**A look at density and volume per atom in crystals of space group P6mm**

What follows are the calculated density and volume per atom of 8 crystals of space group P6mm. The method was PBE, and the program was VASP 6.6.1. No calculation was needed for the mean atomic mass. The chemical formula fixes it.

```
crystal	density (g/cm³)	mean atomic mass (u)	volume per atom (Å³)
BeH2	1.177	3.7	5.19
Sc2GaN3	4.323	33.6	12.91
RbP2O5	3.233	28.4	14.60
ZnGe2N2	4.798	47.7	16.52
CaNb2O5	3.384	38.2	18.76
HoNbSe3	5.482	98.9	29.97
Si3Bi2Te2	5.868	108.2	30.62
BiTe	8.604	168.3	32.48
```

At the top of the density scale sits BiTe, with 8.604 g/cm³. At the bottom sits BeH2, with 1.177 g/cm³. As a rule, the density is higher where the mean atomic mass is higher. CaNb2O5 and Sc2GaN3 break the pattern. The mean atomic mass of CaNb2O5, 38.2 u, is higher than the 33.6 u of Sc2GaN3. Even so, its density is lower: 3.384 g/cm³ against 4.323 g/cm³. CaNb2O5 is built from heavier atoms than Sc2GaN3. Even so, its density is lower. Each atom in CaNb2O5 has 18.76 Å³ of room, while in Sc2GaN3 it has only 12.91 Å³. Because density is mass per volume, the looser packing decides the outcome.